Crystals of space group I-42m compared by Debye temperature and entropy at 298 K

What follows is a table of 16 crystals of space group I-42m, each given with its Debye temperature and entropy at 298 K. None of these figures was measured: they come from calculations with PET-OMAD-S, carried out in UPET.

```
crystal      elastic Debye temperature (K)  entropy at 298 K (J/(K·mol of atoms))
AlGa2InAs4                          289.81                                   34.5
In4SbP3                             256.80                                   35.5
Na4MgZn3As4                         277.32                                   36.6
Al3GaSb4                            270.03                                   34.5
Cs2HgSnTe4                          117.36                                   52.7
ZnCu2SiSe4                          281.77                                   34.9
AlIn3Sb4                            208.55                                   41.7
ZnCu2GeSe4                          260.07                                   37.1
ZnCu2GeTe4                          213.13                                   41.1
Na4Mg3ZnAs4                         287.26                                   35.2
In4BiP3                             230.61                                   37.2
Cu2ZnSnS4                           302.37                                   32.1
ZnCu2GeS4                           343.01                                   30.3
GaAl3N4                             788.29                                   12.2
InB3P4                              627.40                                   16.0
AlGa2InP4                           373.14                                   27.6
```

- The spread in Debye temperature is bounded by Cs2HgSnTe4, at 117.36 K, and GaAl3N4, at 788.29 K.
- A higher Debye temperature usually goes along with a lower entropy at 298 K, although the pattern is not strict.
- The trend fails for Na4Mg3ZnAs4 against Al3GaSb4: Na4Mg3ZnAs4 leads in Debye temperature (287.26 K against 270.03 K), but its entropy at 298 K is higher (35.2 J/(K·mol of atoms) against 34.5 J/(K·mol of atoms)).
- Averaged over the 4 crystals that contain gallium, the Debye temperature is 430.32 K. For the remainder, the average is 283.80 K.

Not every crystal in this list is known to be obtainable, and calculations of this sort cannot decide the question. A few exist only on paper.